Below you will find 15 crystals that contain tin. Their effective hole mass and band gap were computed with GLLB-SC in GPAW. Structure relaxation was done beforehand, using rev-vdW-DF2. The mean atomic mass does not come out of the calculations but follows from the chemical formula.

```
crystal             hole mass (mₑ)  band gap (eV)  mean atomic mass (u)
CdSnBr4 (C2/m)                1.29            3.5                 91.79
GeSnO2 (Aem2)                 1.14            2.8                 55.83
Cd3SnBr8 (P-6m2)              1.87            2.7                 91.26
CdSnI4 (C2/m)                 0.88            2.4                123.12
Ge3SnS4 (Pm)                  0.51            1.7                 58.10
GeSnPI (Pmn2_1)               0.68            1.5                 87.30
HfSn2SeS5 (P3m1)              0.60            1.4                 72.80
ZrSn2SeS5 (P3m1)              0.62            1.4                 63.10
Sn2SeS3 (P3m1)                0.61            1.3                 68.76
Ge7SnSe6S2 (Pm)               0.54            1.2                 72.82
Ge3SnSe3S (Pm)                0.34            1.2                 75.70
CdSn3O4 (C2/m)                0.98            1.1                 66.57
ZnSnS2 (P-6m2)                0.51            1.0                 62.05
Ge3SnTeSe3 (Pm)               0.39            1.0                 87.64
Ge4Sn4Te2Se5S (Pm)            0.35            0.9                 90.47
```

Among these crystals, CdSnBr4 has the largest band gap (3.5 eV) and Ge4Sn4Te2Se5S the smallest (0.9 eV). On the whole, a larger band gap goes with a larger effective hole mass in this table. Expect some exceptions. An example that breaks the pattern: Ge3SnS4 (band gap 1.7 eV, effective hole mass 0.51 mₑ) and CdSn3O4 (band gap 1.1 eV, effective hole mass 0.98 mₑ). Although the band gap of Ge3SnS4 is larger, its effective hole mass is smaller.